# Density of states near the Fermi level and work function of films with (100) faces

The table below lists density of states near the Fermi level and work function for 8 films with (100) faces, calculated with rVV10 in VASP. The crystal structures had been relaxed beforehand with a different method, r2SCAN.

| crystal | crystal structure | film | DOS within 0.2 eV of the Fermi level (states/eV per atom) | work function (eV) |
|---|---|---|---|---|
| HfSi(100) | Pnma | 17.1 Å | 0.52 | 3.23 |
| TiSi(100) | Cmmm | 9.0 Å | 0.82 | 4.05 |
| Ta4W(100) | I4/m | 7.3 Å | 0.99 | 4.25 |
| NbWSi2Ge2(100) | C2/m | 16.3 Å | 0.46 | 4.36 |
| ThOs2Si2(100) | I4/mmm | 8.4 Å | 0.71 | 4.47 |
| WGe2(100) | I4/mmm | 8.3 Å | 0.52 | 4.87 |
| NiPtSi2(100) | Pmn2_1 | 7.0 Å | 0.43 | 5.01 |
| RuB2(100) | Pmmn | 5.7 Å | 0.37 | 5.22 |

Among these crystals the work function is largest for RuB2(100) (5.22 eV) and smallest for HfSi(100) (3.23 eV). In general, the work function is smaller where the density of states near the Fermi level is higher. Ta4W(100) and HfSi(100) do not follow the tendency. The density of states near the Fermi level is 0.99 states/eV per atom for Ta4W(100) and 0.52 states/eV per atom for HfSi(100), so higher for Ta4W(100), while the work function of Ta4W(100) (4.25 eV) is larger than that of HfSi(100) (3.23 eV). The 5 crystals that contain silicon have a mean work function of 4.22 eV. The others have a mean of 4.78 eV.